## Table of Debye temperature, elastic constant C11 and bulk modulus for crystals of space group F-43m

For 7 crystals of space group F-43m, the Debye temperature, elastic constant C11 and bulk modulus were calculated with PET-OMat-S in UPET 0.3.1. The results follow.

| crystal | elastic Debye temperature (K) | C11 (GPa) | bulk modulus (GPa) |
|---|---|---|---|
| ErYCdAg | 207 | 84.6 | 60 |
| Fe2CoPb | 278 | 146.2 | 116 |
| YNbFe4 | 344 | 173.6 | 117 |
| Fe2CoSn | 382 | 189.9 | 143 |
| MnGaPtOs | 303 | 251.5 | 202 |
| Fe2CoGe | 459 | 264.2 | 199 |
| KNbCdWO6 | 452 | 303.8 | 171 |

At the two ends of the range in Debye temperature stand Fe2CoGe, with 459 K, and ErYCdAg, with 207 K. The Debye temperature and the elastic constant C11 broadly increase together across the table. YNbFe4 and MnGaPtOs depart from this. YNbFe4 has the higher Debye temperature (344 K against 303 K), yet its elastic constant C11 is lower (173.6 GPa against 251.5 GPa).